### Calculated density of states near the Fermi level, mean nearest-neighbour distance and formation energy of crystals that contain titanium

Using SIESTA with AM05, we calculated the density of states near the Fermi level, mean nearest-neighbour distance and formation energy of 14 crystals that contain titanium. The results are tabulated here. Mean atomic mass is derived from composition, not from the calculations.

| crystal | structure | DOS within 0.2 eV of the Fermi level (states/eV per atom) | mean nearest-neighbour distance (Å) | formation energy (eV/atom) | mean atomic mass (u) |
|---|---|---|---|---|---|
| Ti2FeRuO6 | R3 | 0.551 | 1.9442 | -2.1100 | 34.86 |
| Sr2TiNbO6 | I4/m | 0.205 | 2.1203 | -3.1640 | 41.20 |
| TiNbN2 | C2/m | 0.408 | 2.1206 | -1.7233 | 42.20 |
| Zr2TiNbN4 | Pmmm | 0.388 | 2.2024 | -1.8225 | 47.41 |
| TiNbMo2N4 | Pmmm | 0.589 | 2.1256 | -1.0202 | 48.59 |
| Ti2RuBiO6 | R3 | 0.335 | 2.0178 | -1.9609 | 50.18 |
| Ti2Ni | antifluorite | 1.735 | 2.4923 | 0.1351 | 51.48 |
| HfTi2NbN4 | P2/m | 0.407 | 2.1446 | -1.8874 | 52.89 |
| HfTiVN3 | P3m1 | 0.474 | 2.1198 | -1.7605 | 53.22 |
| Ti2CoCu | P4mm | 1.097 | 2.5159 | -0.1315 | 54.55 |
| Ti2CuRu | P4mm | 0.921 | 2.5634 | -0.1860 | 65.09 |
| TiNbCu6 | Pmm2 | 0.486 | 2.5048 | -0.0183 | 65.26 |
| Ti2TaSi2 | P4/mbm | 0.431 | 2.4935 | -0.8523 | 66.57 |
| Hf3TiN4 | Pmmm | 0.337 | 2.2041 | -2.0245 | 79.92 |

The data show a tendency for mean nearest-neighbour distance to be larger where formation energy is higher. An exception is TiNbN2, whose formation energy of -1.7233 eV/atom exceeds that of Hf3TiN4 (-2.0245 eV/atom), yet whose mean nearest-neighbour distance (2.1206 Å) is smaller than that of Hf3TiN4 (2.2041 Å). Among all entries, Ti2CuRu has the largest mean nearest-neighbour distance at 2.5634 Å, while Ti2FeRuO6 has the smallest at 1.9442 Å.